Below are effective hole mass, band gap and effective electron mass of 7 crystals of four elements. None of the values is measured. They were computed in SIESTA 5.4.2 with PBEsol+D3(BJ). These calculations start from structures relaxed with PBE+D3(BJ). The formula determines the mean atomic mass. No calculation was involved.

| crystal | hole mass (mₑ) | band gap (eV) | mean atomic mass (u) | electron mass (mₑ) |
|---|---|---|---|---|
| BiSbTeSe2 (R3m) | 0.116 | 0.3 | 123.26 | 0.12 |
| BiSbTeSe2 (P2/m) | 0.116 | 0.3 | 123.26 | 0.11 |
| In8Te2Se3S3 (Pm) | 0.152 | 0.4 | 94.18 | 0.09 |
| Ga3In3Se4S2 (Cm) | 0.179 | 0.5 | 77.80 | 0.10 |
| Ga4Te2SeS (P3m1) | 0.193 | 0.4 | 80.64 | 0.11 |
| Al4Te2SeS (P3m1) | 0.357 | 0.8 | 59.27 | 0.43 |
| LuTlAsCl (R3m) | 1.022 | 1.7 | 122.43 | 0.69 |

Sorting by effective hole mass roughly sorts by band gap too. The crystals with a larger effective hole mass mostly show a larger band gap. Ga4Te2SeS and Ga3In3Se4S2 form an exception. Ga4Te2SeS has a larger effective hole mass (0.193 mₑ against 0.179 mₑ). Its band gap is smaller all the same (0.4 eV against 0.5 eV).